The mean nearest-neighbour distance, band gap and lattice parameter b of 6 crystals of space group I2_12_12_1 that contain arsenic were calculated with mBEEF by means of VASP 6.6.1. The values are reported in the table below.

```json
[
  {"crystal": "CdSiSbAs", "mean nearest-neighbour distance (Å)": 2.51, "band gap (eV)": 0.62, "b (Å)": 6.180},
  {"crystal": "MgSiSbAs", "mean nearest-neighbour distance (Å)": 2.50, "band gap (eV)": 1.28, "b (Å)": 6.186},
  {"crystal": "ZnSiAsP", "mean nearest-neighbour distance (Å)": 2.31, "band gap (eV)": 1.66, "b (Å)": 5.501},
  {"crystal": "CdSiAsP", "mean nearest-neighbour distance (Å)": 2.37, "band gap (eV)": 1.75, "b (Å)": 5.838},
  {"crystal": "CaSiAsP", "mean nearest-neighbour distance (Å)": 2.43, "band gap (eV)": 1.75, "b (Å)": 6.698},
  {"crystal": "MgSiAsP", "mean nearest-neighbour distance (Å)": 2.35, "band gap (eV)": 1.86, "b (Å)": 5.822}
]
```

Crystals with a larger mean nearest-neighbour distance tend to have a larger lattice parameter b as well. An exception is provided by CdSiSbAs and CaSiAsP. The mean nearest-neighbour distance is larger for CdSiSbAs, at 2.51 Å compared with 2.43 Å, yet the lattice parameter b of CdSiSbAs is smaller, at 6.180 Å compared with 6.698 Å. The largest mean nearest-neighbour distance in the table is found for CdSiSbAs (2.51 Å), and the smallest mean nearest-neighbour distance for ZnSiAsP (2.31 Å).